The table lists the volume per atom and band gap of 8 crystals of space group R3m that contain oxygen, calculated with PBE in the unnamed code. The mean atomic mass is not a calculated result but follows directly from the chemical formula.

| crystal | volume per atom (Å³) | mean atomic mass (u) | band gap (eV) |
|---|---|---|---|
| K3TaO3 | 26.51 | 49.46 | 1.19 |
| Al3BiO3 | 15.11 | 48.27 | 0.72 |
| Zn3In4O | 21.19 | 83.93 | 0.00 |
| Ta2SiO3 | 13.48 | 73.00 | 0.00 |
| In3BiO3 | 20.66 | 85.92 | 0.37 |
| CaO | 14.17 | 28.04 | 3.70 |
| Y3ScO6 | 13.85 | 40.77 | 2.98 |
| Hf4O7 | 12.08 | 75.09 | 0.90 |

Crystals with a larger band gap tend to have a lower mean atomic mass. The tendency does not hold for In3BiO3 and Ta2SiO3. Although In3BiO3 has a larger band gap (0.37 eV, against 0.00 eV for Ta2SiO3), its mean atomic mass of 85.92 u is higher than the 73.00 u of Ta2SiO3. With PBE, calculated band gaps tend to fall below those obtained by measurement. Densities from PBE are usually slightly too low, because the calculated volumes are somewhat larger than those measured.